## Shear modulus, lattice parameter a and elastic constant C12 computed for crystals with the cubic perovskite structure

Calculations with MACE-MPA-0 in MACE yielded the shear modulus, lattice parameter a and elastic constant C12 of 11 crystals with the cubic perovskite structure, which are listed below.

| crystal | shear modulus (GPa) | a (Å) | C12 (GPa) |
|---|---|---|---|
| CsCdCl3 | 13.4 | 5.3443 | 16 |
| SrGeO3 | 120.1 | 3.8538 | 105 |
| KTaO3 | 112.1 | 4.0305 | 75 |
| CaSiO3 | 169.8 | 3.6025 | 152 |
| BaTiS3 | 33.4 | 4.8214 | 42 |
| BaSiO3 | 100.8 | 3.8439 | 157 |
| SrTiO3 | 108.3 | 3.9433 | 104 |
| CsSnCl3 | 11.2 | 5.6263 | 9 |
| CaNbO3 | 65.9 | 4.0382 | 99 |
| SrSiO3 | 146.5 | 3.6924 | 150 |
| SrSnO3 | 85.5 | 4.1091 | 73 |

Of all entries, BaSiO3 shows the highest elastic constant C12, 157 GPa, and CsSnCl3 the lowest, 9 GPa. Crystals with a higher elastic constant C12 tend to have a smaller lattice parameter a.

One departure from the trend involves BaSiO3 and CaSiO3: BaSiO3 has the higher elastic constant C12 of the two (157 GPa versus 152 GPa) but the larger lattice parameter a (3.8439 Å versus 3.6025 Å). Descending the group, the elastic constant C12 declines steadily (SrSiO3 150 GPa, SrGeO3 105 GPa, SrSnO3 73 GPa).